Films that contain indium and their minimum direct gap and ionisation energy

Each row of the table is one of 8 films that contain indium. The columns give the minimum direct gap and ionisation energy. These are results of rev-vdW-DF2 calculations in VASP. The atomic positions and cells had already been relaxed with PBE.

| crystal | crystal structure | film | minimum direct gap (eV) | ionisation energy (eV) |
|---|---|---|---|---|
| LiInTe2(110) | I-42d | 11.5 Å | 1.6 | 5.75 |
| In2CS(11-20) | R3m | 7.7 Å | 0.6 | 5.14 |
| In2SbAs(100) | Pmn2_1 | 9.1 Å | 0.6 | 4.88 |
| InN(10-10) | wurtzite | 6.2 Å | 0.6 | 5.44 |
| In2O3(0001) | R-3c | 9.8 Å | 1.3 | 6.66 |
| Sc2InN3(001) | Immm | 19.4 Å | 0.5 | 4.03 |
| AlIn2AsP2(11-20) | P3m1 | 8.3 Å | 1.3 | 5.48 |
| InAs(11-20) | wurtzite | 8.7 Å | 0.9 | 5.25 |

The ionisation energy ranges from 4.03 eV for Sc2InN3(001) to 6.66 eV for In2O3(0001). The minimum direct gap and the ionisation energy tend to rise together. There may be exceptions. Not every pair follows the trend. For LiInTe2(110), the minimum direct gap is 1.6 eV and the ionisation energy is 5.75 eV. For In2O3(0001), they are 1.3 eV and 6.66 eV. So LiInTe2(110) has the larger minimum direct gap but the lower ionisation energy.